Volume per atom, minimum optical phonon frequency and maximum zone-centre phonon frequency without LO shift across crystals that contain aluminium

Computed with SevenNet-0+D3(BJ) (SevenNet): volume per atom, minimum optical phonon frequency and maximum zone-centre phonon frequency without LO shift for 9 crystals that contain aluminium.

| crystal | volume per atom (Å³) | min. optical phonon at Γ (cm⁻¹) | max. phonon at Γ, no LO shift (cm⁻¹) |
|---|---|---|---|
| LaAlO3 (P3m1) | 12.9 | 98.8 | 725 |
| Al2SiGeO7 (Cm) | 10.6 | -37.6 | 1098 |
| ScAl2GaO6 (Cm) | 10.0 | 21.0 | 811 |
| Al2InN3 (Immm) | 9.8 | -234.8 | 694 |
| LaLuAl2O6 (I-42m) | 10.3 | -134.1 | 760 |
| ScAlGa2O6 (C2/m) | 10.2 | -86.0 | 720 |
| Li2AlGaO4 (C222_1) | 10.9 | 85.4 | 789 |
| Al2GaAs3 (P3m1) | 22.8 | 63.5 | 324 |
| SrHfAl2O6 (Imm2) | 10.3 | -187.5 | 783 |

Where the volume per atom is larger, the minimum optical phonon frequency is mostly higher as well. LaLuAl2O6 breaks the pattern relative to ScAl2GaO6, with a larger volume per atom (10.3 Å³ vs 10.0 Å³) but a lower minimum optical phonon frequency (-134.1 cm⁻¹ vs 21.0 cm⁻¹). Al2GaAs3 tops the table in volume per atom with 22.8 Å³, while Al2InN3 sits at the bottom with 9.8 Å³. A negative frequency in this table stands for an imaginary one, so the structure is not stable in this form.